**Calculated maximum atomic spin moment and maximum gap near the Fermi level of point defects in crystals that contain sulfur**

For 14 point defects in crystals that contain sulfur, the table gives the maximum atomic spin moment and maximum gap near the Fermi level as calculated with LDA in CP2K. The calculations use structures previously relaxed with PBEsol.

```
crystal    crystal structure                                                                  defect  max. spin moment of an atom (μB)  max. gap near the Fermi level (eV)
NaBiS2                  R-3m                                     Na-on-Bi antisite, cell of 28 atoms                             0.000                                 1.6
MgZn2CdS4               P3m1  Cd vacancy, +1.5% biaxial strain in the (0001) plane, cell of 31 atoms                             0.000                                 1.6
Al2CdS4                  I-4                              Al vacancy (site 1 of 2), cell of 34 atoms                             0.206                                 1.3
Tl3AsS3                  R3m    Sn-doped, +1.6% biaxial strain in the (0001) plane, cell of 28 atoms                             0.308                                 0.5
AlGaS3                   R3c                                      S-on-Al antisite, cell of 40 atoms                             0.329                                 0.7
Ga2TeS2               I4_1md                                              Sn-doped, cell of 30 atoms                             0.391                                 0.6
Al4Te2SeS                  –                                       As-doped, sheet, cell of 32 atoms                             0.465                                 1.2
Zn3CdSeS3                R3m                                              Bi-doped, cell of 32 atoms                             0.494                                 1.4
Al2SeS                     –                                       Bi-doped, sheet, cell of 32 atoms                             0.519                                 1.2
SiGeS4                   I-4                                              As-doped, cell of 30 atoms                             0.758                                 0.9
Ga2CS                    R3m                              Ga vacancy (3-fold site), cell of 27 atoms                             0.761                                 0.3
K3Na3B2S6                P-1                                              Sb-doped, cell of 28 atoms                             0.817                                 1.2
CsCSN                   Pnma                                              Ga-doped, cell of 32 atoms                             0.894                                 2.3
MnS                     R-3m                                               O-doped, cell of 28 atoms                             4.370                                 0.6
```

Among these crystals, Ga-doped CsCSN has the largest maximum gap near the Fermi level, at 2.3 eV, and the Ga vacancy in Ga2CS the smallest maximum gap near the Fermi level, at 0.3 eV. The maximum atomic spin moment and the maximum gap near the Fermi level show no clear relation in this table. Averaged over the 3 crystals that contain gallium, the maximum gap near the Fermi level is 0.5 eV. The remaining crystals average 1.3 eV.